# Computed values of density of states near the Fermi level and work function for films with (100) faces that contain silicon

The table lists the density of states near the Fermi level and work function of 10 films with (100) faces that contain silicon, calculated with PBE in SIESTA. The structures entering these calculations are those obtained earlier by relaxation with PBEsol.

<table>
<tr><th>crystal</th><th>crystal structure</th><th>film</th><th>DOS within 0.2 eV of the Fermi level (states/eV per atom)</th><th>work function (eV)</th></tr>
<tr><td>CoNi2Si6(100)</td><td>I4/mmm</td><td>3.8 Å</td><td>0.398</td><td>4.441</td></tr>
<tr><td>WMoSi4(100)</td><td>C2/m</td><td>15.6 Å</td><td>0.277</td><td>4.402</td></tr>
<tr><td>Ti2PtIrSi4(100)</td><td>–</td><td>8 Å, Pt at the surface</td><td>0.574</td><td>4.299</td></tr>
<tr><td>LuOs2Si2(100)</td><td>I4/mmm</td><td>6.2 Å</td><td>0.765</td><td>4.208</td></tr>
<tr><td>Ru2SiC(100)</td><td>P2_1</td><td>8.8 Å</td><td>0.524</td><td>4.194</td></tr>
<tr><td>TiTaSi2Ge2(100)</td><td>C2</td><td>8.5 Å</td><td>0.609</td><td>4.125</td></tr>
<tr><td>TaMoSi2Ge2(100)</td><td>C2/m</td><td>12.2 Å</td><td>0.572</td><td>4.092</td></tr>
<tr><td>Ti2Si3Ge(100)</td><td>C2</td><td>8.4 Å</td><td>0.474</td><td>4.031</td></tr>
<tr><td>HfTiSi2Ge2(100)</td><td>C2</td><td>8.7 Å</td><td>0.472</td><td>3.899</td></tr>
<tr><td>HfSi2(100)</td><td>Fddd</td><td>3.8 Å</td><td>0.500</td><td>3.437</td></tr>
</table>

In this table, the work function and the density of states near the Fermi level are not related in any clear way. A nearly equal work function, 4.208 eV for LuOs2Si2(100) and 4.194 eV for Ru2SiC(100), does not mean a similar density of states near the Fermi level. The values are 0.765 states/eV per atom and 0.524 states/eV per atom.